This table gives bulk modulus and melting point for 7 crystals that contain silver. The values are not measured. They were calculated with r2SCAN, using VASP. A machine-learned potential gave a first melting point, which was then corrected to r2SCAN.

```
crystal  structure  bulk modulus (GPa)  melting point (K)
AgBr     rock salt               45.95             434.95
MgAg     CsCl type               71.41            1064.76
GaAgSe2      I-42d               58.24            1111.63
AlAgTe2      I-42d               47.39             992.74
AlAgS2       I-42d               70.96            1346.26
InAgS2       I-42d               59.26            1203.80
InAgSe2      I-42d               51.12            1021.66
```

The bulk modulus is highest for MgAg, at 71.41 GPa, and lowest for AgBr, at 45.95 GPa. The melting point and the bulk modulus tend to rise together: a higher melting point usually goes with a higher bulk modulus. Compare InAgS2 and MgAg. InAgS2 has the higher melting point, 1203.80 K against 1064.76 K. Its bulk modulus, however, is lower: 59.26 GPa against 71.41 GPa.